### Computed ionisation energy, surface energy and mean nearest-neighbour distance, films that contain oxygen

Listed below are 16 films that contain oxygen with their ionisation energy, surface energy and mean nearest-neighbour distance. All values were calculated with PBEsol, using GPAW 26.7.0.

| crystal | crystal structure | film | ionisation energy (eV) | surface energy (J/m²) | mean nearest-neighbour distance (Å) |
|---|---|---|---|---|---|
| SiO2(001) | P4_32_12 | 8.8 Å | 8.081 | 2.0 | 1.602 |
| SiGeO4(001) | P2_1/c | 9.4 Å | 7.213 | 1.8 | 1.739 |
| Al2O3(11-20) | R-3 | 9.6 Å | 7.358 | 1.9 | 1.824 |
| BiAsO4(001) | I4_1/a | 5.8 Å | 7.234 | 0.5 | 1.830 |
| HfTiO4(100) | Pmn2_1 | 3.9 Å | 7.619 | 0.5 | 1.838 |
| GeO2(100) | Pbcn | 8.6 Å | 8.408 | 1.7 | 1.845 |
| CuRhO2(11-20) | R-3m | 9.2 Å | 4.602 | 1.4 | 1.876 |
| CoSbO4(110) | Imma | 8.4 Å | 5.728 | 1.1 | 1.891 |
| GeSnO4(100) | P-42_1m | 9.2 Å | 7.975 | 1.1 | 1.904 |
| ZnO(110) | zinc blende | 11.3 Å | 6.021 | 1.1 | 1.930 |
| Ta2O5(010) | Cmmm | 13.0 Å | 5.640 | 0.7 | 1.931 |
| YNbO4(100) | P2_1 | 15.3 Å | 6.833 | 1.0 | 1.988 |
| HfO2(010) | P2_1/c | 7.7 Å | 3.745 | 2.7 | 2.014 |
| Nb2SeCO2(100) | P2_1 | 10.9 Å | 6.454 | 0.5 | 2.018 |
| SrCeO3(11-20) | P3m1 | 3.8 Å | 4.492 | 0.8 | 2.149 |
| Ba2PbO4(001) | I4/mmm | 6.6 Å | 3.776 | 0.6 | 2.346 |

As a rule, though with exceptions, a crystal with a larger mean nearest-neighbour distance here has a lower ionisation energy. One exception: YNbO4(100) has a larger mean nearest-neighbour distance than CuRhO2(11-20), 1.988 Å against 1.876 Å, but a higher ionisation energy, 6.833 eV against 4.602 eV. At the top of the range in mean nearest-neighbour distance stands Ba2PbO4(001), with 2.346 Å. At the bottom stands SiO2(001), with 1.602 Å. CoSbO4(110) (1.891 Å) and GeSnO4(100) (1.904 Å) are close in mean nearest-neighbour distance, yet their ionisation energy values, 5.728 eV and 7.975 eV, differ clearly.